### Summary of calculated distance to the site's neighbours and change in volume per atom in point defects in crystals that contain aluminium

This table covers 9 point defects in crystals that contain aluminium. The distance to the site's neighbours and change in volume per atom shown for each were computed with r2SCAN+D3(BJ), and the runs were done in the unnamed code.

| crystal | crystal structure | defect | mean distance to neighbours (Å) | change in volume (%) |
|---|---|---|---|---|
| AlInO3 | P6_3/mmc | Mg-doped, cell of 30 atoms | 2.0253 | 1.9 |
| Al7GaP8 | Pm | Ge-doped, cell of 32 atoms | 2.4290 | 0.9 |
| AlIn3BiAs3 | Amm2 | Se-doped, cell of 32 atoms | 2.6872 | -1.1 |
| Y3Al2GaIn2N8 | Cm | Ti-doped, cell of 32 atoms | 2.1738 | -3.2 |
| Al8Se5S3 | P3m1 | Zn-doped, cell of 48 atoms | 2.4398 | -0.7 |
| AlIn5As6 | Cm | Se-doped, cell of 36 atoms | 2.6833 | 1.1 |
| Al6SbAs5 | P3m1 | Si-doped, cell of 48 atoms | 2.4195 | -0.4 |
| MgAl2O4 | Cmcm | P-doped, cell of 70 atoms | 2.2407 | 3.0 |
| AlP | zinc blende | 12.5% Br | 2.9596 | 3.9 |

The change in volume per atom spans from -3.2 % for Ti-doped Y3Al2GaIn2N8 to 3.9 % for AlP with 12.5% Br. We see no clear trend linking the change in volume per atom to the distance to the site's neighbours in this set.